Calculated degree of spin polarisation near the Fermi level, net spin moment per atom and density of states near the Fermi level of crystals of space group Cmmm

The table lists the degree of spin polarisation near the Fermi level, net spin moment per atom and density of states near the Fermi level of 16 crystals of space group Cmmm, which we calculate with r2SCAN in the unnamed plane-wave code. A relaxation with PBE provides the crystal structures for these calculations. Unlike the other columns, the mean atomic mass follows directly from the formula.

```
crystal    degree of spin polarisation (%)  net moment per atom (μB)  mean atomic mass (u)  DOS within 0.2 eV of the Fermi level (states/eV per atom)
Fe5Co                                52.46                     2.505                  56.4                                                      0.533
Fe3Co                                41.25                     2.461                  56.6                                                      0.441
FeCo                                 48.41                     2.338                  57.4                                                      0.484
MnCo3                                54.73                     2.223                  57.9                                                      0.738
MnRu3                                 9.73                     1.448                  89.5                                                      0.946
TaMn                                  8.32                     0.878                 117.9                                                      1.124
Ag2Pt3Ru5                            16.41                     0.688                 130.6                                                      1.062
TaMoO4                               82.65                     0.498                  56.8                                                      0.190
VTeO                                 58.28                     0.496                  64.8                                                      0.515
Ag2Ir3Ru5                             8.03                     0.485                 129.8                                                      0.990
TaVO4                                99.96                     0.333                  49.3                                                      0.328
TiRuO4                               91.69                     0.332                  35.5                                                      0.391
TiVO4                               100.00                     0.167                  27.1                                                      0.440
NiCuF4                              100.00                     0.167                  33.0                                                      0.401
Cu2AgF4                             100.00                     0.143                  44.4                                                      0.427
TiTaO4                               75.44                     0.138                  48.8                                                      0.458
```

In most cases, a larger net spin moment per atom goes with a lower degree of spin polarisation near the Fermi level. Fe5Co and Ag2Ir3Ru5 go against this tendency: Fe5Co has the larger net spin moment per atom (2.505 μB against 0.485 μB), yet its degree of spin polarisation near the Fermi level is higher, 52.46 % against 8.03 %.